# Energy above the bulk, electron affinity and band gap of sheets that contain zirconium

This section reports calculated energy above the bulk, electron affinity and band gap for 13 sheets that contain zirconium. All values come from PBE+D3(BJ) calculations carried out in GPAW 26.7.0.

```
crystal	form	energy above the bulk (J/m²)	electron affinity (eV)	band gap (eV)
ZrHf2SeS5	2 layers	0.42	5.234	0.826
Zr2Hf2Se3S5	single layer	0.41	5.243	0.619
ZrHfSe2S2	3 layers	0.44	5.216	0.508
ZrHfSe3S	2 layers	0.44	5.213	0.407
Zr2TiSe3S3	2 layers	0.48	5.383	0.162
Zr2HfSe6	single layer	0.44	5.093	0.413
ZrHf2TiS8	2 layers	0.45	5.604	0.573
ZrHf3Se8	single layer	0.44	5.031	0.445
Zr2Hf3S10	single layer	0.40	5.247	1.120
ZrTiSn2S8	single layer	0.36	5.733	0.858
ZrHf2S6	2 layers	0.41	5.279	1.066
ZrV2H2O6	2 layers	0.27	5.161	2.669
ZrHf3N4Cl4	single layer	0.28	4.440	2.225
```

No clear relationship between the energy above the bulk and the electron affinity emerges from this table. Averaged over the 3 crystals that contain titanium, the electron affinity is 5.573 eV. For the remaining crystals the average is 5.116 eV.